Table of shear modulus, elastic constant C44, maximum zone-centre phonon frequency without LO shift and density for crystals that contain antimony

Table lists 11 crystals that contain antimony with shear modulus, elastic constant C44, maximum zone-centre phonon frequency without LO shift and density, calculated with PET-OMat-S in UPET 0.3.1.

| crystal | structure | shear modulus (GPa) | C44 (GPa) | max. phonon at Γ, no LO shift (cm⁻¹) | density (g/cm³) |
|---|---|---|---|---|---|
| ScAlSb2 | P3m1 | 9 | 5.13 | 287.0 | 4.0 |
| SnSb | rock salt | 25 | 13.60 | 70.4 | 6.8 |
| MnAlSbS | R3m | 21 | 16.38 | 373.8 | 3.8 |
| Al4InSb2As3 | R3m | 30 | 27.25 | 353.2 | 4.2 |
| InAuPdSb | P3m1 | 17 | 28.40 | 179.7 | 10.1 |
| CaFeCoSb2 | I-4m2 | 28 | 31.41 | 261.8 | 6.5 |
| Mn2Cu2SbAs | P4mm | 48 | 43.78 | 268.8 | 8.0 |
| Mn2PbSb | P-6m2 | 30 | 49.88 | 207.8 | 8.4 |
| LuPdSb | half-Heusler | 47 | 52.30 | 148.8 | 9.7 |
| Co2SbP | P-6m2 | 49 | 59.17 | 309.8 | 7.7 |
| Li2TaSbO6 | P4/m | 98 | 70.42 | 842.2 | 5.9 |

Where the density is higher, the maximum zone-centre phonon frequency without LO shift is mostly lower. Mn2PbSb vs SnSb: the density of Mn2PbSb is higher (8.4 g/cm³ vs 6.8 g/cm³), its maximum zone-centre phonon frequency without LO shift higher (207.8 cm⁻¹ vs 70.4 cm⁻¹). Contrary to the trend. Crystals that contain aluminium: 3, mean density 4.0 g/cm³. All others: mean 7.9 g/cm³. Not all of these crystals are necessarily makeable. This type of calculation does not decide that, and some exist only on paper.